# Crystals of space group R32 that contain oxygen, band gaps from calculation

The table lists the calculated band gaps of 11 crystals of space group R32 that contain oxygen, obtained with HSE06@PBE in GPAW 26.7.0. Structures had previously been relaxed with PBEsol. The mean atomic mass is not a calculated result but follows from the chemical formula.

```
crystal    mean atomic mass (u)  band gap (eV)
NaP2HO6                      18            3.7
AlGa3O6                      33            5.0
YAl2InO6                     35            4.0
CaHfAl2O6                    37            5.8
BaZrAl2O6                    38            5.0
BaAl2SnO6                    41            1.7
GaInO3                       47            3.2
AlIn3O6                      47            3.3
CdSnO3                       56            2.0
KLiBi2O6                     56            0.9
AlBiO3                       57            2.1
```

The band gap ranges from 0.9 eV for KLiBi2O6 to 5.8 eV for CaHfAl2O6. The band gap broadly runs against the mean atomic mass: crystals whose mean atomic mass is higher mostly have a smaller band gap.

CaHfAl2O6 departs from this: its mean atomic mass is higher than that of NaP2HO6 (37 u against 18 u), yet its band gap is larger (5.8 eV against 3.7 eV). For the 7 crystals that contain aluminium, the mean band gap is 3.8 eV, against 2.5 eV for the others.